The values in the following table are the band gaps of 8 crystals of space group I-4. I obtained them from HSE06@PBE calculations carried out in GPAW. Before these calculations I relaxed the crystal structures with a different method, PBE. Unlike the other columns, the mean atomic mass comes from the formula and not from any calculation.

| crystal | mean atomic mass (u) | band gap (eV) |
|---|---|---|
| In2CdTe4 | 121.78 | 1.399 |
| Ga2HgSe4 | 93.70 | 1.649 |
| Ga2CdTe4 | 108.89 | 1.664 |
| Ga2CdSe4 | 81.11 | 2.099 |
| GeSnSe4 | 84.54 | 2.186 |
| Ga2CdS4 | 54.30 | 3.050 |
| Mg4NbInO8 | 30.92 | 4.237 |
| SnSiO4 | 35.13 | 4.934 |

A higher mean atomic mass mostly goes with a smaller band gap in this table. Ga2CdTe4 has a higher mean atomic mass than Ga2HgSe4 (108.89 u against 93.70 u), yet its band gap is larger: 1.664 eV against 1.649 eV. I compared the 4 crystals that contain cadmium with the remainder. Their mean band gap is 2.053 eV, that of the others 3.252 eV.